### The degree of spin polarisation near the Fermi level and net spin moment per atom of crystals that contain chromium

The table below lists the degree of spin polarisation near the Fermi level and net spin moment per atom of 6 crystals that contain chromium, all calculated with revPBE in SIESTA. Before these calculations, the structures were relaxed using a different method, PBEsol.

| crystal | structure | degree of spin polarisation (%) | net moment per atom (μB) |
|---|---|---|---|
| VCr5Co4 | P4/mmm | 57.24 | 1.1 |
| CrNi3 | I4/mmm | 42.75 | 0.3 |
| CrWN2 | P-6m2 | 46.10 | 0.3 |
| TaV2CrC4 | C2/m | 12.81 | 0.2 |
| Cr3C2F | P-4m2 | 7.48 | 0.6 |
| CrTe | NiAs type | 36.93 | 1.8 |

The net spin moment per atom is largest for CrTe, at 1.8 μB, and smallest for TaV2CrC4, at 0.2 μB. Knowing the degree of spin polarisation near the Fermi level of a crystal in this table does not say much about its net spin moment per atom.